Elemental crystals and their calculated volume per atom and shear modulus

What you see in the table are the volume per atom and shear modulus of 15 elemental crystals, calculated with optB88-vdW using CP2K 2026.2.

```
crystal        volume per atom (Å³)  shear modulus (GPa)
K (bcc)                       72.20                 1.11
Sn (P6_3/mmc)                 37.54                20.43
Te (P3_121)                   35.76                15.05
Ge (P6_3/mmc)                 24.23                40.83
Si (P6_3/mmc)                 20.36                65.98
Li (bcc)                      20.23                 5.18
Nb (bcc)                      18.28                16.77
Ta (bcc)                      18.17                65.43
Au (fcc)                      17.95                18.29
Al (hcp)                      16.89                 8.81
W (bcc)                       16.07               147.05
Mo (bcc)                      15.81               115.03
Re (fcc)                      14.98               181.48
Ir (fcc)                      14.54               222.37
Ru (fcc)                      13.91               183.87
```

The shear modulus spans from 1.11 GPa for K up to 222.37 GPa for Ir. Roughly speaking, the crystals with the higher shear modulus are the ones with the smaller volume per atom, though there are exceptions. One pair that breaks the pattern is Ge and Al. The shear modulus of Ge is 40.83 GPa and that of Al is 8.81 GPa, yet the volume per atom of Ge, 24.23 Å³, is larger than the 16.89 Å³ of Al.